**Computed elastic constant C11, band gap and bulk modulus for crystals of space group R3m**

This table contains elastic constant C11, band gap and bulk modulus of 11 crystals of space group R3m, computed at the PBE level with the unnamed plane-wave code.

| crystal | C11 (GPa) | band gap (eV) | bulk modulus (GPa) |
|---|---|---|---|
| AlGaSbAs | 106.16 | 0.2 | 54.67 |
| AlGa2In2Sb5 | 74.93 | 0.0 | 41.46 |
| In2SbAs | 72.72 | 0.0 | 41.33 |
| Ti2GaNi2P | 256.06 | 0.5 | 146.92 |
| YSc3GaN5 | 353.48 | 0.4 | 187.00 |
| V2MnCoSb2 | 226.87 | 0.2 | 154.62 |
| MgBe3Te2S2 | 109.34 | 1.8 | 61.20 |
| Sc3AlGaN5 | 414.12 | 0.8 | 207.67 |
| HfAlWC | 305.21 | 0.0 | 166.08 |
| ZnCdSe2 | 77.39 | 0.6 | 49.11 |
| Ga2SbAs | 97.85 | 0.0 | 50.97 |

Crystals with a higher bulk modulus mostly have a higher elastic constant C11 as well. One exception is given by V2MnCoSb2 and Ti2GaNi2P, with values of bulk modulus of 154.62 GPa and 146.92 GPa and values of elastic constant C11 of 226.87 GPa and 256.06 GPa. Here the crystal with the higher bulk modulus, V2MnCoSb2, has the lower elastic constant C11. The band gaps from PBE are usually smaller than the measured values.